Here is what I got for 13 crystals of 5 elements. The table lists their transverse speed of sound, shear modulus, mean nearest-neighbour distance and formation energy, all calculated with SevenNet-l3i5 in SevenNet 0.13.0. Keep in mind that these calculations say nothing about whether every crystal here can be made. Some are only hypothetical.

```
crystal,structure,transverse speed of sound (km/s),shear modulus (GPa),mean nearest-neighbour distance (Å),formation energy (eV/atom)
Ba2SrZr2Nb2O12,R-3m,4.088,90,2.181,-2.98
Mg2Sc2AlGaO8,Pm,4.178,66,1.961,-2.89
Hf4Si2GeSnO16,P-4m2,3.216,74,1.810,-2.81
LuScAlBiO6,R3,2.965,65,2.041,-2.75
YScAlBiO6,R3,3.114,59,2.050,-2.69
LuNbSiGeO8,I-4m2,3.796,86,1.774,-2.60
KNaTaNbO6,R3,2.311,29,2.088,-2.53
Na4SiGeSO5,Cm,2.835,22,1.929,-1.81
ZnCdGeSnO6,R3,2.489,40,1.998,-1.46
TaNbIr4Mo2Si4,Pm,2.198,61,2.470,-0.72
AlGa4SbAs2P2,Cm,2.699,33,2.439,-0.35
V4Co2Ni2SiGe3,Fmm2,2.291,35,2.361,-0.32
MnFeCo2Ni2Pd2,Pmmm,2.730,70,2.557,0.03
```

The transverse speed of sound and the formation energy run against each other fairly well: a higher transverse speed of sound mostly means a lower formation energy, with some exceptions. One case that doesn't fit is MnFeCo2Ni2Pd2 compared with KNaTaNbO6. The transverse speed of sound of MnFeCo2Ni2Pd2 is 2.730 km/s and that of KNaTaNbO6 is 2.311 km/s, but the formation energy of MnFeCo2Ni2Pd2 (0.03 eV/atom) is higher than the -2.53 eV/atom of KNaTaNbO6. Likewise, LuNbSiGeO8 has a higher transverse speed of sound than LuScAlBiO6 (3.796 km/s compared with 2.965 km/s), and still its formation energy is higher, at -2.60 eV/atom compared with -2.75 eV/atom. I find almost equal transverse speed of sound values for KNaTaNbO6 and V4Co2Ni2SiGe3, 2.311 km/s and 2.291 km/s, but a clear gap in the formation energy, -2.53 eV/atom against -0.32 eV/atom.